**Crystals that contain tellurium: effective electron mass, mean nearest-neighbour distance and density**

For 9 crystals that contain tellurium, effective electron mass, mean nearest-neighbour distance and density as calculated with r2SCAN+rVV10 using VASP. Mean atomic mass follows from the formula, not from the calculations.

| crystal | structure | mean atomic mass (u) | electron mass (mₑ) | mean nearest-neighbour distance (Å) | density (g/cm³) |
|---|---|---|---|---|---|
| PbPTe3 | R-3 | 124 | 0.40 | 2.58 | 6.1 |
| W4Te7Se | Pm | 142 | 0.62 | 2.68 | 9.4 |
| MoTeSe | R3m | 101 | 0.60 | 2.60 | 7.3 |
| Ge4TeSeS2 | Pm | 70 | 0.43 | 2.50 | 4.9 |
| W2Te3S | Cm | 130 | 0.62 | 2.56 | 8.8 |
| MoTe2 | R3m | 117 | 0.55 | 2.72 | 7.5 |
| Cs2TeCl6 | Fm-3m | 67 | 0.59 | 2.80 | 3.6 |
| In2TeSe | P3m1 | 109 | 0.09 | 2.74 | 5.6 |
| Ge3Te2Se | P3m1 | 92 | 0.22 | 2.76 | 6.0 |

On the whole, the higher the density, the higher the mean atomic mass. Against the trend, MoTeSe has a higher density than PbPTe3, 7.3 g/cm³ against 6.1 g/cm³, while its mean atomic mass of 101 u is lower than the 124 u of PbPTe3. Although its atoms are heavier, PbPTe3 has the lower density of the two. Its volume per atom, 33.97 Å³ compared with 23.07 Å³ for MoTeSe, more than offsets the extra mass.